Below are bulk modulus, longitudinal speed of sound and volume per atom of 8 crystals of four elements, calculated with SevenNet-0+D3(BJ) using SevenNet.

| crystal | structure | bulk modulus (GPa) | longitudinal speed of sound (km/s) | volume per atom (Å³) |
|---|---|---|---|---|
| AlGaIn2Se6 | P-6m2 | 61.56 | 3.6 | 24.5 |
| Sc2ZnSe2S2 | Cmm2 | 37.85 | 3.9 | 25.7 |
| ZnBe2Cd3Se6 | P1 | 59.18 | 4.0 | 23.2 |
| HfTiPb2O6 | Amm2 | 122.83 | 4.4 | 13.6 |
| CuBSeS | P-4 | 105.62 | 5.4 | 15.1 |
| Y3Al2In3N8 | Cm | 166.13 | 6.2 | 12.3 |
| In2SiGeO7 | Imma | 218.24 | 7.1 | 10.3 |
| SrCaZr2O6 | Cmmm | 151.72 | 7.4 | 13.8 |

The largest volume per atom belongs to Sc2ZnSe2S2 (25.7 Å³) and the smallest to In2SiGeO7 (10.3 Å³). The volume per atom and the bulk modulus tend to move in opposite directions: larger volume per atom, lower bulk modulus. Compare AlGaIn2Se6 and ZnBe2Cd3Se6: the volume per atom of AlGaIn2Se6 is larger (24.5 Å³ against 23.2 Å³), while its bulk modulus is higher (61.56 GPa against 59.18 GPa). Averaged over the 4 crystals that contain selenium, the volume per atom is 22.1 Å³, against 12.5 Å³ for the rest.